We list 19 crystals of space group P2/m in the table below. Each row shows the minimum optical phonon frequency, Poisson's ratio and longitudinal speed of sound of one crystal. These values were computed with EAM in LAMMPS 22 Jul 2025.

| crystal | min. optical phonon at Γ (cm⁻¹) | Poisson's ratio | longitudinal speed of sound (km/s) |
|---|---|---|---|
| FeCo2Pt | 83.3 | 0.38 | 4.379 |
| CoNiPt | 55.1 | 0.38 | 4.345 |
| CoNi2Pt3 | 55.6 | 0.38 | 4.249 |
| Fe2CoCu | 96.1 | 0.37 | 4.756 |
| CoNiPt2 | 71.6 | 0.37 | 4.303 |
| Ni2PdPt | 72.7 | 0.37 | 4.491 |
| CoNiPdPt | 77.7 | 0.37 | 4.643 |
| CoNiPd2 | 83.2 | 0.35 | 4.886 |
| Cu2AgPt | 64.7 | 0.35 | 3.751 |
| Fe5Co2Ni3 | 64.0 | 0.35 | 4.935 |
| FeCo2Ni | 112.7 | 0.34 | 5.294 |
| TiTa7 | 51.5 | 0.34 | 4.149 |
| Fe2Ni8PdPt | 61.9 | 0.33 | 4.950 |
| Al5Ni | 86.8 | 0.33 | 6.342 |
| FeCo3Ni4 | 122.2 | 0.32 | 5.482 |
| TiTa2W3 | 76.3 | 0.31 | 4.702 |
| CoNi2Cu | 132.3 | 0.30 | 5.496 |
| AlAgPt2Mo12 | 87.2 | 0.30 | 5.927 |
| TaW3 | 105.4 | 0.30 | 4.920 |

CoNi2Cu has the highest minimum optical phonon frequency in the table, at 132.3 cm⁻¹. TiTa7 has the lowest, at 51.5 cm⁻¹. Where the longitudinal speed of sound is higher, the minimum optical phonon frequency is usually higher too. Fe2Ni8PdPt and FeCo2Pt go against this tendency. The longitudinal speed of sound of Fe2Ni8PdPt is higher, at 4.950 km/s against 4.379 km/s. Yet its minimum optical phonon frequency is lower, at 61.9 cm⁻¹ against 83.3 cm⁻¹.